# Minimum direct gap and volume per atom of crystals that contain sulfur

The table lists the minimum direct gap and volume per atom of 9 crystals that contain sulfur, calculated with PBE in VASP.

| crystal | minimum direct gap (eV) | volume per atom (Å³) |
|---|---|---|
| TiPbSO2 (P4mm) | 1.5 | 17.155 |
| Ca2NbAlS6 (R3) | 1.4 | 23.780 |
| Hf2SeSF4 (P4/mmm) | 1.3 | 21.420 |
| Hf2Pt2SeS7 (Cm) | 0.8 | 21.833 |
| BeS (rock salt) | 4.2 | 12.395 |
| Zn6Te4SeS (C222) | 0.9 | 26.812 |
| Zn8Se3S5 (P3m1) | 1.3 | 21.444 |
| Mg4ZnTe3S2 (R3m) | 1.3 | 28.619 |
| PbSO4 (Pmn2_1) | 4.1 | 15.693 |

Mg4ZnTe3S2 has the largest volume per atom (28.619 Å³) and BeS the smallest (12.395 Å³). There is a tendency for the volume per atom to be smaller in crystals whose minimum direct gap is larger. This does not hold for Mg4ZnTe3S2 and Hf2Pt2SeS7: Mg4ZnTe3S2 has the larger minimum direct gap of the two, 1.3 eV compared with 0.8 eV, while its volume per atom of 28.619 Å³ is larger than the 21.833 Å³ of Hf2Pt2SeS7. The same kind of exception occurs for Ca2NbAlS6 and Hf2SeSF4. Although Ca2NbAlS6 has the larger minimum direct gap of the two (1.4 eV against 1.3 eV), its volume per atom is larger: 23.780 Å³ against 21.420 Å³.